The values of band gaps in this table are calculated, not measured. They come from revPBE runs in FLEUR for 11 crystals that contain titanium. Before these calculations, each structure had been relaxed with PBE. The mean atomic mass needs no calculation. The formula fixes it.

| crystal | structure | mean atomic mass (u) | band gap (eV) |
|---|---|---|---|
| MgTiO3 | P4mm | 24 | 2.97 |
| SrTiO3 | P4mm | 37 | 1.89 |
| SrTiO3 | I4/mcm | 37 | 1.93 |
| BaSrTi2O6 | P4/mmm | 42 | 1.81 |
| BaTiO3 | P4mm | 47 | 1.84 |
| ZrTiN | Pmn2_1 | 51 | 0.00 |
| TiNbSi2Ge2 | C2 | 57 | 0.00 |
| TiVGe2 | Pmm2 | 61 | 0.00 |
| TiTaCN | P4/mmm | 64 | 0.00 |
| BaTiTe2H2 | Pmm2 | 74 | 0.31 |
| Hf2TiMoSi4 | Pmmm | 77 | 0.00 |

Crystals with a higher mean atomic mass mostly have a smaller band gap. The tendency has exceptions. BaTiTe2H2 has a higher mean atomic mass than ZrTiN, at 74 u against 51 u. Yet its band gap is larger, at 0.31 eV against 0.00 eV. The mean band gap is 2.09 eV for the 5 crystals that contain oxygen. It is 0.05 eV for the remaining ones.